Density and volume per atom for a set of crystals that contain antimony

For 11 crystals that contain antimony, the table gives the density and volume per atom as calculated with WC in SIESTA 5.4.2. The mean atomic mass comes from the formula alone, not from the calculations.

| crystal | density (g/cm³) | mean atomic mass (u) | volume per atom (Å³) |
|---|---|---|---|
| Ca3SbAs (Pm-3m) | 3.305 | 63 | 31.8 |
| TaSbS5 (I4mm) | 3.395 | 66 | 32.3 |
| ZnAlSbTe (R3m) | 4.829 | 85 | 29.4 |
| Sr3SbN (Pm-3m) | 4.871 | 80 | 27.2 |
| Ga5InSb3P3 (Cm) | 5.019 | 77 | 25.4 |
| GaIn4Sb2P3 (R3m) | 5.064 | 87 | 28.4 |
| Sb4P3I3 (Pm) | 5.446 | 96 | 29.3 |
| In3SbAs2 (I-4m2) | 5.565 | 103 | 30.6 |
| Ge2Sb2Te5 (Cm) | 6.159 | 114 | 30.8 |
| CrSb2 (Pnn2) | 7.233 | 99 | 22.6 |
| BiSb6 (C2/m) | 7.421 | 134 | 30.0 |

The highest density belongs to BiSb6 (7.421 g/cm³), the lowest density to Ca3SbAs (3.305 g/cm³). In most cases, a crystal whose density is higher also has a higher mean atomic mass. An exception: Ga5InSb3P3, with a higher density than ZnAlSbTe (5.019 g/cm³ against 4.829 g/cm³), has a mean atomic mass of 77 u, which is lower than the 85 u of ZnAlSbTe. Why is ZnAlSbTe less dense than Ga5InSb3P3 despite its heavier atoms? Its volume per atom is 29.4 Å³, that of Ga5InSb3P3 is 25.4 Å³. As density is the ratio of mean atomic mass to volume per atom, the larger volume per atom of ZnAlSbTe explains the result. These results do not establish that each crystal can be made. Some of the structures exist only on paper.